Listed below are 16 copper-doped crystals. For each, the change in volume per atom, distance to the site's neighbours and substitution energy were calculated with PBE, using VASP.

```
crystal     crystal structure                                                                defect  change in volume (%)  mean distance to neighbours (Å)  substitution energy (eV)
Ta2Al5Ag               P4/mmm                                            Cu-doped, cell of 32 atoms                  -1.2                            2.802                      -0.9
MgZn2CdO4                  Cm                                            Cu-doped, cell of 32 atoms                  -0.3                            2.032                       2.4
SrZnPdSi2               I-4m2                                            Cu-doped, cell of 25 atoms                  -0.6                            2.455                       0.0
TiNiSn                  I-4m2  Cu-doped, +0.75% biaxial strain in the (001) plane, cell of 24 atoms                   0.3                            2.626                       1.1
Zn3CdSe4                P-43m                                            Cu-doped, cell of 32 atoms                  -2.3                            2.432                       1.3
PdSe                   P4_2/m                                            Cu-doped, cell of 32 atoms                  -0.2                            2.460                       0.6
Mg2ZnCdO4              P4/mmm                                            Cu-doped, cell of 32 atoms                   0.1                            2.296                       4.8
Mg3Zn2O5                 R-3m                                            Cu-doped, cell of 40 atoms                   0.1                            2.160                       4.9
Zn6TeS5                  P3m1                                            Cu-doped, cell of 36 atoms                  -1.3                            2.339                       1.0
Pt                        fcc                                            Cu-doped, cell of 27 atoms                  -0.8                            2.765                      -0.5
SrIr2             cubic Laves                                            Cu-doped, cell of 24 atoms                  -0.1                            2.775                      -0.1
Mg2ZnS3                  Immm                                            Cu-doped, cell of 30 atoms                   0.3                            2.571                       1.4
Mg5ZnO6                  P2/m                                            Cu-doped, cell of 48 atoms                  -0.1                            2.159                       2.1
Mg4ZnO5                  R-3m                                            Cu-doped, cell of 40 atoms                   0.0                            2.168                       2.1
MgZnCd2Te4                I-4                                            Cu-doped, cell of 32 atoms                  -2.1                            2.650                       1.4
Al2CoRh                P4/mmm                                            Cu-doped, cell of 32 atoms                  -0.1                            2.529                       1.9
```

Cu-doped Mg3Zn2O5 has the highest substitution energy, with 4.9 eV. Cu-doped Ta2Al5Ag has the lowest, with -0.9 eV. The substitution energy mostly falls as the distance to the site's neighbours rises. Crystals with a larger distance to the site's neighbours usually show a lower substitution energy. Against the trend, the substitution energy of Cu-doped MgZnCd2Te4 is higher than that of Cu-doped SrZnPdSi2, at 1.4 eV against 0.0 eV. This holds although the distance to the site's neighbours of Cu-doped MgZnCd2Te4 is larger, at 2.650 Å against 2.455 Å.

Defect energies are given for neutral defects. The reference for exchanged atoms is the pure elements.